# Magnesium-doped crystals and their distance to the site's neighbours and substitution energy

Each row of the table is one of 10 magnesium-doped crystals. The columns give the distance to the site's neighbours and substitution energy. These are results of PET-MAD-S 1.6+D3(BJ) calculations in UPET.

| crystal | crystal structure | defect | mean distance to neighbours (Å) | substitution energy (eV) |
|---|---|---|---|---|
| GaAlAs2 | P3m1 | Mg-doped, cell of 32 atoms | 2.520 | 0.55 |
| Ga5AsP4 | Cm | Mg-doped, cell of 30 atoms | 2.470 | 0.28 |
| Al2CdSe4 | I-4 | Mg-doped, cell of 35 atoms | 2.543 | 0.21 |
| GaSb | zinc blende | Mg-doped, cell of 32 atoms | 2.731 | 0.11 |
| Ga3InAs4 | P-43m | Mg-doped, cell of 32 atoms | 2.526 | −0.11 |
| GaInSe2 | Pm | Mg-doped, cell of 32 atoms | 2.604 | −0.50 |
| ZnTe | wurtzite | Mg-doped, cell of 36 atoms | 2.735 | −0.89 |
| Zn5HgSe3S3 | P3m1 | Mg-doped, cell of 36 atoms | 2.513 | −1.08 |
| As2Te3 | C2/m | Mg-doped, cell of 30 atoms | 2.911 | −1.94 |
| Na2LiSbO4 | P-6m2 | Mg-doped, −1% biaxial strain in the (0001) plane, cell of 32 atoms | 1.992 | −2.41 |

The substitution energy ranges from −2.41 eV for Mg-doped Na2LiSbO4 to 0.55 eV for Mg-doped GaAlAs2. Sort the crystals by substitution energy. The distance to the site's neighbours then follows no clear trend. 5 crystals in the table contain gallium. Their mean substitution energy is 0.07 eV. The mean for the others is −1.22 eV.

The defects are neutral. Their energies are for atoms exchanged with the pure elements.